## Fermi velocity and net spin moment per atom of crystals of three elements

We calculated the Fermi velocity and net spin moment per atom of 11 crystals of three elements. The method was LDA. The calculations ran in GPAW. The mean atomic mass is not a result of the calculations. It follows from the formula.

```
crystal     structure  mean Fermi velocity (×10⁵ m/s)  mean atomic mass (u)  net moment per atom (μB)
MnCdTe2         P-3m1                            3.62                 105.6                     1.048
CoMoSi   half-Heusler                            1.86                  61.0                     0.000
FeCoNi           Imm2                            2.22                  57.8                     1.430
Fe2NiCu            Cm                            2.86                  58.5                     1.293
Co2NiRh          Pmm2                            2.69                  69.9                     1.109
MnSiSb2          P3m1                            3.58                  81.6                     0.805
MnAlFe2       Heusler                            1.03                  48.4                     0.504
ZnNiPd2          Pmm2                            2.67                  84.2                     0.072
TaCrC2           R-3m                            2.24                  64.2                     0.173
VRuGe2        Heusler                            4.09                  74.3                     0.592
MnInPd2       Heusler                            6.63                  95.6                     1.021
```

As a rule, a higher mean atomic mass goes with a higher Fermi velocity in this table. An exception is ZnNiPd2. Its mean atomic mass of 84.2 u is higher than the 58.5 u of Fe2NiCu. Its Fermi velocity of 2.67 ×10⁵ m/s is lower than the 2.86 ×10⁵ m/s of Fe2NiCu.